Calculations with PBEsol in GPAW supplied the band gaps of the 12 crystals that contain indium shown in the table. Before these calculations, the structures had been relaxed using LDA. Unlike the other columns, the mean atomic mass derives from the formula rather than from the calculations.

| crystal | structure | band gap (eV) | mean atomic mass (u) |
|---|---|---|---|
| Al2GaInN4 | P-42m | 2.054 | 36.82 |
| Sc2AlIn3N6 | P31m | 1.550 | 45.45 |
| ScInN2 | Pmmn | 1.713 | 46.95 |
| AlGa2In3N6 | P31m | 0.683 | 49.58 |
| AlIn5N6 | P31m | 0.352 | 57.09 |
| InCuO | Cmme | 0.000 | 64.79 |
| TaInPb2O6 | P4/mmm | 1.347 | 80.62 |
| In2AsP | P-4m2 | 0.224 | 83.88 |
| In2TeS | Fmmm | 0.000 | 97.32 |
| CsIn4Se3 | P4/mmm | 0.000 | 103.64 |
| InCuTe2 | I-42d | 0.165 | 108.39 |
| InPt2As | Pmn2_1 | 0.000 | 144.98 |

A mean band gap of 1.270 eV applies to the 5 crystals that contain nitrogen, while the rest average 0.248 eV. Crystals with a higher mean atomic mass generally have a smaller band gap. InCuTe2 has a higher mean atomic mass than InCuO (108.39 u against 64.79 u), yet its band gap is larger, at 0.165 eV against 0.000 eV.

Calculations with PBEsol generally yield band gaps smaller than those found in experiment. The results say nothing about whether all of these crystals can be produced, and some are purely hypothetical.